Computed substitution energy and change in volume per atom for point defects in crystals that contain nickel

Listed below are substitution energy and change in volume per atom of 15 point defects in crystals that contain nickel. Every value was calculated with r2SCAN using VASP.

| crystal | crystal structure | defect | substitution energy (eV) | change in volume (%) |
|---|---|---|---|---|
| MgGaNi2 | Heusler | In-doped, cell of 32 atoms | 0.487 | 1.230 |
| NiSi | Pmmn | Al-doped, cell of 32 atoms | -0.429 | 0.276 |
| YAlNi | P-62m | Li-doped, cell of 27 atoms | 1.212 | 1.726 |
| ZrNiP2 | P4/nmm | Sb-doped, cell of 32 atoms | 1.574 | 2.321 |
| NiAs2 | Pnnm | Co-doped, cell of 24 atoms | -0.049 | -0.564 |
| NiPt4Mo2Si5 | Pm | Sb-doped, cell of 24 atoms | 0.730 | 2.370 |
| FeNi3 | Cu3Au type | Au-doped, cell of 32 atoms | 0.831 | 1.792 |
| Ni2Ge | P6_3/mmc | Au-doped, cell of 36 atoms | 1.176 | 2.164 |
| NiWP | P-62m | C-doped, cell of 27 atoms | 2.504 | -1.730 |
| HfNi2Si2 | I4/mmm | Al-doped, cell of 25 atoms | 1.007 | 1.326 |
| NiRuGe2 | Pmn2_1 | Ir-doped, cell of 32 atoms | 0.020 | 0.454 |
| AlNi7 | Fm-3m | Cd-doped, cell of 32 atoms | 2.510 | 1.898 |
| CoNiPdSi6 | P3m1 | Pt-doped, cell of 36 atoms | -0.220 | 1.838 |
| NiCu2 | fluorite | Mn-doped, cell of 24 atoms | -0.061 | 2.162 |
| YNbNi2Sn2 | R3m | Ca-doped, cell of 24 atoms | 1.212 | 0.576 |

The substitution energy does not follow the change in volume per atom in any clear way across these crystals. Sb-doped NiPt4Mo2Si5 shows the largest change in volume per atom here (2.370 %), C-doped NiWP the smallest (-1.730 %).

Defect energies are given for neutral defects, with atoms exchanged with the pure elements.